Calculated ionisation energy and electron affinity of films with (100) faces

The following table covers 19 films with (100) faces. Their ionisation energy and electron affinity are not measured values but results of PBEsol calculations that I carried out with GPAW with local orbitals.

```
crystal           crystal structure                    film  ionisation energy (eV)  electron affinity (eV)
SiGeSn(100)                    Imm2         6.2 Å, H-capped                     4.5                     3.2
In2TeS(100)                  Pmn2_1                   8.4 Å                     5.2                     4.3
TiPtGe2(100)                 Pmn2_1                   3.7 Å                     4.3                     4.2
LiGaS2(100)                  Pna2_1                   9.8 Å                     5.9                     3.5
ZrTiO4(100)                  Pmn2_1                   5.8 Å                     7.6                     3.6
HfO2(100)                  P4_2/nmc                   7.1 Å                     6.0                     2.4
ZrHfO4(100)                   I-4m2                   8.0 Å                     6.9                     3.1
AlGaInBiSb4(100)                I-4                  12.8 Å                     4.7                     4.2
NbCo2SbS2(100)               Pmn2_1                   5.4 Å                     4.5                     4.4
In2BSb3(100)                   Imm2                   6.3 Å                     4.5                     4.4
HfTiO4(100)                    C2/m                  12.1 Å                     7.5                     4.5
Al3Sb2P(100)                   Imm2                   6.3 Å                     5.1                     5.0
LiSbTe2(100)                P-42_1m                   7.3 Å                     4.9                     4.0
NaInTeSe(100)                  C2/m                  12.0 Å                     5.7                     4.2
MgTa2O6(100)               P4_2/mnm                   7.1 Å                     8.0                     5.0
SiO2(100)                    Pna2_1                   5.1 Å                     8.2                     2.0
PdSeS(100)                   Pca2_1                   8.5 Å                     5.2                     5.1
MgAs2O6(100)               P4_2/mnm                   4.5 Å                     8.4                     5.9
Mg4ZnO5(100)                      –  9 Å, Mg at the surface                     4.5                     4.4
```

Sorting the crystals by electron affinity does not bring their ionisation energies into any recognizable pattern. MgAs2O6(100) has the highest ionisation energy in the table, at 8.4 eV, while TiPtGe2(100) has the lowest, at 4.3 eV.